Crystals of space group Cmmm that contain oxygen, calculated volume per atom, band gap and maximum zone-centre phonon frequency without LO shift

For 18 crystals of space group Cmmm that contain oxygen, volume per atom, band gap and maximum zone-centre phonon frequency without LO shift were calculated with PBEsol using VASP. The results are tabulated below.

```
crystal,volume per atom (Å³),band gap (eV),"max. phonon at Γ, no LO shift (cm⁻¹)"
SiSn2PbO8,11.4,0.18,757
NbWO4,11.3,0.00,706
Zr3SiO8,11.4,2.46,803
NbRuO4,11.0,0.00,687
TiTeO4,12.2,0.71,666
SiTeO4,11.0,0.19,753
RhIrO4,10.4,0.00,758
Ir3RuO8,10.5,0.00,772
TaAsO4,12.0,0.75,733
ScAsO4,10.6,0.78,787
PtRuO4,10.6,0.00,727
ZrTi2GeO8,10.7,1.87,794
Ti3GeO8,10.1,1.46,795
HfTiW2O8,11.3,0.00,780
BiAsO4,12.8,0.00,684
Ta2O5,13.8,2.12,855
TaNbO4,11.7,0.00,682
TiSiO4,9.1,1.05,849
```

Ta2O5 and TiSiO4 match closely in maximum zone-centre phonon frequency without LO shift, at 855 cm⁻¹ and 849 cm⁻¹, while their band gap values, 2.12 eV and 1.05 eV, are clearly apart. Where the maximum zone-centre phonon frequency without LO shift is higher, the band gap is mostly larger as well. RhIrO4 departs from this. Its maximum zone-centre phonon frequency without LO shift is higher than that of TiTeO4 (758 cm⁻¹ against 666 cm⁻¹), yet its band gap is smaller (0.00 eV against 0.71 eV). HfTiW2O8 is a further exception: its maximum zone-centre phonon frequency without LO shift is higher than that of TaAsO4 (780 cm⁻¹ against 733 cm⁻¹), yet its band gap is smaller (0.00 eV against 0.75 eV). Separating the 3 crystals that contain ruthenium gives a mean band gap of 0.00 eV for them and 0.77 eV for the rest.